This table collects 9 crystals that contain tantalum. Their minimum direct gaps were calculated with VASP at the TPSS level. The structures used here were relaxed beforehand with PBE. No calculation was needed for the mean atomic mass, because it is set by the formula of each crystal.

| crystal | structure | mean atomic mass (u) | minimum direct gap (eV) |
|---|---|---|---|
| TaAlO4 | C2/m | 45.3 | 4.5 |
| MgHfTa2O8 | P2 | 57.7 | 4.0 |
| Sr2TaInO6 | C2/m | 56.7 | 4.0 |
| LiTaO3 | R3c | 47.2 | 3.8 |
| Li2TaNbO6 | R3 | 38.4 | 3.6 |
| Ta2O5 | Pmm2 | 63.1 | 2.7 |
| Ba2TaBiO6 | R-3 | 76.1 | 2.7 |
| ZrTa2HgO8 | Cm | 65.1 | 1.9 |
| Li2TaNbSe6 | R3 | 76.2 | 0.5 |

Among the crystals in the table, TaAlO4 has the largest minimum direct gap at 4.5 eV, and Li2TaNbSe6 has the smallest at 0.5 eV. As a rule of thumb for this set, the larger the minimum direct gap, the lower the mean atomic mass, with some exceptions. One exception is MgHfTa2O8. Its minimum direct gap is larger than that of Li2TaNbO6 (4.0 eV against 3.6 eV), yet its mean atomic mass is higher (57.7 u against 38.4 u).